### Densities of states near the Fermi level of crystals of four elements

Table of densities of states near the Fermi level, calculated with TPSS in VASP 6.6.1, covering 7 crystals of four elements. Structures were relaxed beforehand with r2SCAN+rVV10. The column of mean atomic mass was worked out from the formulae, not calculated.

```
crystal     structure  DOS within 0.2 eV of the Fermi level (states/eV per atom)  mean atomic mass (u)
Si4Ge2SnC3        R3m                                                       0.19                  41.2
AlAgSb2Te5       P3m1                                                       0.20                 112.9
CdCuPb2O4        P4mm                                                       0.24                  81.8
HfSi4Ge2C3        R3m                                                       0.27                  47.2
PtWTe2Se2          Pm                                                       0.37                 132.0
PtMoTe2Se2         Pm                                                       0.65                 117.4
Re2Te2SeS        P3m1                                                       0.84                 123.1
```

- Range of density of states near the Fermi level: from 0.19 states/eV per atom for Si4Ge2SnC3 up to 0.84 states/eV per atom for Re2Te2SeS.
- Where the density of states near the Fermi level is higher, the mean atomic mass tends to be higher as well.
- Compare HfSi4Ge2C3 with AlAgSb2Te5: HfSi4Ge2C3 has the higher density of states near the Fermi level (0.27 states/eV per atom against 0.20 states/eV per atom) but the lower mean atomic mass (47.2 u against 112.9 u).
- For the 3 entries that contain selenium, the mean density of states near the Fermi level comes to 0.62 states/eV per atom, against 0.23 states/eV per atom for the others.